## Sheets that contain tellurium and their calculated effective electron mass and electron affinity

The following table summarizes the effective electron mass and electron affinity of 8 sheets that contain tellurium, as calculated with Quantum ESPRESSO at the PBE+D3(BJ) level.

\begin{tabular}{lrrr}
\hline
crystal & form & electron mass (mₑ) & electron affinity (eV) \\
\hline
HgPbTe2 & single layer & 0.07 & 4.667 \\
Bi2Te2Se & 2 layers & 0.08 & 4.547 \\
Bi2Te2S & 2 layers & 0.08 & 4.492 \\
BiSbTe2Se & 2 layers & 0.08 & 4.443 \\
BiSbTe2S & 2 layers & 0.09 & 4.377 \\
Bi2TeSe2 & 3 layers & 0.09 & 4.812 \\
BiSbTe3 & single layer & 0.10 & 4.216 \\
Bi2Sb4Te6Se3 & single layer & 0.10 & 4.284 \\
\hline
\end{tabular}

In most cases, the electron affinity is smaller where the effective electron mass is larger. This tendency does not hold for Bi2TeSe2 and Bi2Te2S. Although Bi2TeSe2 has the larger effective electron mass of the two (0.09 mₑ against 0.08 mₑ), its electron affinity, 4.812 eV, is larger than that of Bi2Te2S, 4.492 eV. The 4 crystals that contain antimony have a mean electron affinity of 4.330 eV, compared with 4.630 eV for the others. The electron affinity ranges from 4.216 eV for BiSbTe3 to 4.812 eV for Bi2TeSe2.